### Table: change in volume per atom, distance to the site's neighbours and density of states near the Fermi level for point defects in crystals that contain iridium

This table holds the change in volume per atom, distance to the site's neighbours and density of states near the Fermi level for 15 point defects in crystals that contain iridium. None of it is measured: the numbers were computed with r2SCAN, using the unnamed plane-wave code.

| crystal | crystal structure | defect | change in volume (%) | mean distance to neighbours (Å) | DOS within 0.4 eV of the Fermi level (states/eV per atom) |
|---|---|---|---|---|---|
| Al3Ir | P6_3/mmc | 25% Co | −2.21 | 2.61 | 0.20 |
| BaIn9Ir2 | P6/mmm | Fe-doped, cell of 24 atoms | −1.26 | 2.73 | 0.24 |
| Ir3W | P6_3/mmc | Co-doped, cell of 24 atoms | −1.01 | 2.70 | 0.57 |
| V3Ir | Pm-3n | Co-doped, cell of 32 atoms | −0.97 | 2.62 | 0.76 |
| PaIr3 | P4/mmm | Ni-doped, +2.4% biaxial strain in the (001) plane, cell of 32 atoms | −0.45 | 2.87 | 0.54 |
| LaIrGe3 | I4mm | 16.7% Ga | −0.15 | 2.60 | 0.30 |
| Nb3Ir | Pm-3n | 25% Pt | 0.39 | 2.90 | 0.78 |
| Ti3In3Ir2 | P-62m | Nb-doped, cell of 24 atoms | 0.44 | 2.92 | 0.47 |
| IrWO5 | Amm2 | Ta-doped, cell of 28 atoms | 0.68 | 1.98 | 0.24 |
| Pt3IrSi4 | Pm | 8.33% Ga | 0.71 | 2.71 | 0.22 |
| Ir3S8 | R-3 | Se-doped, cell of 33 atoms | 1.04 | 2.42 | 0.25 |
| Ir | fcc | Hf-doped, cell of 27 atoms | 1.20 | 2.73 | 0.86 |
| IrO2 | P4_2/mnm | Ta-doped, cell of 24 atoms | 1.81 | 1.98 | 0.40 |
| AlIr | CsCl type | 12.5% Pb | 5.69 | 2.71 | 0.55 |
| Ti3IrSi4 | Pm | 25% Bi | 15.36 | 2.93 | 0.57 |

Knowing the change in volume per atom of a crystal here does not tell you much about its density of states near the Fermi level. Of all the entries, Ti3IrSi4 with 25% Bi has the largest change in volume per atom, at 15.36 %, and Al3Ir with 25% Co has the smallest, at −2.21 %.